The calculations cover 12 crystals of space group P4/mmm. They were run with PBE in VASP 6.6.1. The table collects the resulting mean nearest-neighbour distance, formation energy and density. Mean atomic mass needs no calculation of the crystal. The formula fixes it.

```
crystal      mean nearest-neighbour distance (Å)  mean atomic mass (u)  formation energy (eV/atom)  density (g/cm³)
CuPdIr4                                    2.592                   156                       0.741            15.21
AlTlBi2                                    3.431                   162                       0.192             9.22
Zn2Ge2Te3Se                                2.787                    92                      -0.153             6.26
NaGa6Pd                                    2.665                    68                      -0.254             5.71
Ni3IrSi8                                   2.367                    49                      -0.403             5.90
Cd6TeSe2S3                                 2.789                    88                      -0.411             6.30
CdPbI4                                     3.358                   138                      -0.490             5.75
SrCa2BiP                                   2.953                    82                      -0.919             4.15
Sr2MnCrO6                                  2.077                    38                      -2.322             5.51
Sr2ScBiO6                                  2.220                    53                      -2.339             5.95
Ba2TaBiO6                                  2.273                    76                      -2.379             7.72
La2TiRuO6                                  2.117                    52                      -2.668             6.97
```

A higher mean atomic mass usually means a larger mean nearest-neighbour distance in this table. The link is a tendency, not an exact one. One exception is CuPdIr4 against SrCa2BiP. CuPdIr4 has the higher mean atomic mass (156 u against 82 u). Yet its mean nearest-neighbour distance is smaller: 2.592 Å against 2.953 Å. The mean nearest-neighbour distance is largest for AlTlBi2 (3.431 Å). It is smallest for Sr2MnCrO6 (2.077 Å).